### A survey of crystals that contain germanium: computed bulk modulus, Poisson's ratio and volume per atom

The table below collects the bulk modulus, Poisson's ratio and volume per atom of 9 crystals that contain germanium, all of which were calculated at the PBEsol level with VASP 6.6.1.

| crystal | bulk modulus (GPa) | Poisson's ratio | volume per atom (Å³) |
|---|---|---|---|
| Si3Ge (P-3m1) | 88 | 0.23 | 20.619 |
| Si2GeSnO8 (Cmm2) | 246 | 0.25 | 9.268 |
| GePbSe2 (P4/mmm) | 61 | 0.26 | 25.221 |
| Si3Ge (Fmm2) | 80 | 0.27 | 21.814 |
| Ru4Si3Ge (R3) | 222 | 0.30 | 13.202 |
| CdGeAs2 (I-42d) | 61 | 0.30 | 25.068 |
| MgGeSbAs (I2_12_12_1) | 48 | 0.31 | 27.687 |
| HfGeN2 (P4/mmm) | 205 | 0.32 | 11.537 |
| Ti2SiGeO8 (I-4m2) | 227 | 0.32 | 10.079 |

In most of these crystals a larger volume per atom is matched by a lower bulk modulus, although this holds as a tendency rather than a rule. A counterexample is provided by Ru4Si3Ge, whose volume per atom is larger than that of HfGeN2 (13.202 Å³ against 11.537 Å³) while its bulk modulus is higher (222 GPa against 205 GPa). Calculations such as these say nothing about whether all of the crystals can be made, and some remain purely hypothetical.